## Crystals of space group P4/m compared by elastic constant C44, volume per atom and elastic constant C33

The table below lists the elastic constant C44, volume per atom and elastic constant C33 of 11 crystals of space group P4/m, calculated with PET-OMAD-S in UPET 0.3.1.

```
crystal	C44 (GPa)	volume per atom (Å³)	C33 (GPa)
Li2TaNbO6	62.96	11.3	488
Li2TaAsO6	86.78	10.3	460
Li2WSnO6	58.63	11.3	442
SrHfB4C4	84.13	9.8	219
SrZrB4C4	85.52	10.0	206
SrTiB4C4	50.77	9.6	178
SrScB4C4	57.07	10.1	177
Y4GaPd4Bi	36.22	21.2	117
Y4Pd4SiBi	35.85	21.0	112
Y4InPd4Bi	37.53	21.7	111
Cs2SnPbI6	4.61	45.9	41
```

No crystal here exceeds Li2TaNbO6 in elastic constant C33, and none falls below Cs2SnPbI6, whose value of 41 GPa compares with 488 GPa for Li2TaNbO6. Crystals with a higher elastic constant C33 tend to have a higher elastic constant C44 as well, though the trend is not strict. Not every pair follows it, however. For Li2TaNbO6 the elastic constant C33 is 488 GPa and for SrZrB4C4 it is 206 GPa, so Li2TaNbO6 has the higher elastic constant C33, but its elastic constant C44 of 62.96 GPa is lower than the 85.52 GPa found for SrZrB4C4. In the sequence SrTiB4C4 178 GPa, SrZrB4C4 206 GPa, SrHfB4C4 219 GPa, only one element changes, descending its group, and the elastic constant C33 goes up each time. Separating out the 3 crystals that contain lithium gives a mean elastic constant C33 of 463 GPa for that group and 145 GPa for the remainder.